Calculated mean nearest-neighbour distance, density of states near the Fermi level and work function of films with (110) faces

The table below collects the mean nearest-neighbour distance, density of states near the Fermi level and work function of 11 films with (110) faces, all of them calculated with PBE in the unnamed plane-wave code.

```
crystal,crystal structure,film,mean nearest-neighbour distance (Å),DOS within 0.2 eV of the Fermi level (states/eV per atom),work function (eV)
HfC(110),rock salt,6.6 Å,2.171,0.240,3.3
TiTaC2(110),P4/mmm,6.6 Å,2.147,0.266,3.6
La3Y2C10(110),–,"14 Å, Y at the surface",1.730,0.324,2.9
LaC2(110),I4/mmm,8.4 Å,1.746,0.343,2.4
CuSn4(110),Ccce,5.7 Å,2.719,0.408,4.2
In(110),I4/mmm,14.6 Å,3.293,0.441,3.8
TiNb4N5(110),I4/mmm,4.4 Å,2.137,0.608,3.1
Al3Ru5Ge2(110),–,"11 Å, Ge at the surface",2.594,0.822,4.7
MnCo2Pd(110),P4mm,5.8 Å,2.461,0.968,4.6
Co(110),fcc,6.2 Å,2.386,1.216,4.5
HfTi3(110),P4/mmm,8.5 Å,2.761,1.614,4.0
```

A tendency can be seen between the two properties, in that a larger work function usually comes with a larger mean nearest-neighbour distance. The tendency does not hold everywhere. Compared with In(110), MnCo2Pd(110) has the larger work function (4.6 eV against 3.8 eV) but a mean nearest-neighbour distance that is smaller, 2.461 Å against 3.293 Å. The largest work function in the table belongs to Al3Ru5Ge2(110) and the smallest to LaC2(110), the two values being 4.7 eV and 2.4 eV. The 4 crystals that contain carbon have a mean work function of 3.0 eV, whereas the others average 4.1 eV.